Table of calculated ionisation energy and electron affinity for films with (11-20) faces that contain phosphorus

Calculations with PBEsol in GPAW 26.7.0 were carried out for 12 films with (11-20) faces that contain phosphorus. The table gives the resulting ionisation energy and electron affinity. Prior to these calculations, all structures were relaxed with PBE.

```
crystal           crystal structure                    film  ionisation energy (eV)  electron affinity (eV)
GaP(11-20)                 wurtzite                   5.8 Å                     5.7                   4.600
AlB2P3(11-20)                  P3m1                   3.4 Å                     5.7                   4.206
BP(11-20)                  wurtzite                   8.0 Å                     5.7                   4.630
Al2GaAsP2(11-20)               P3m1                   7.9 Å                     5.5                   4.296
AlGaInP3(11-20)                P3m1                   6.0 Å                     5.5                   4.837
Ga2AsP(11-20)                     –  8 Å, As at the surface                     5.4                   3.793
Ga3InP4(11-20)                 P3m1                   9.9 Å                     5.4                   3.852
GaIn2SbP2(11-20)               P3m1                   4.3 Å                     5.2                   3.602
In2AsP(11-20)                   R3m                   8.6 Å                     5.1                   4.136
AlGa2SbP2(11-20)               P3m1                   8.1 Å                     5.1                   4.135
AlGaSbP(11-20)                  R3m                   8.3 Å                     5.1                   4.144
CaGa2P2(11-20)             P6_3/mmc                   7.7 Å                     3.7                   3.637
```

In general, the electron affinity is larger where the ionisation energy is higher, with some exceptions. The tendency does not hold for Ga2AsP(11-20) and AlGaSbP(11-20): with 5.4 eV the ionisation energy of Ga2AsP(11-20) is higher than the 5.1 eV of AlGaSbP(11-20), while the electron affinity of Ga2AsP(11-20), 3.793 eV, is smaller than that of AlGaSbP(11-20), 4.144 eV.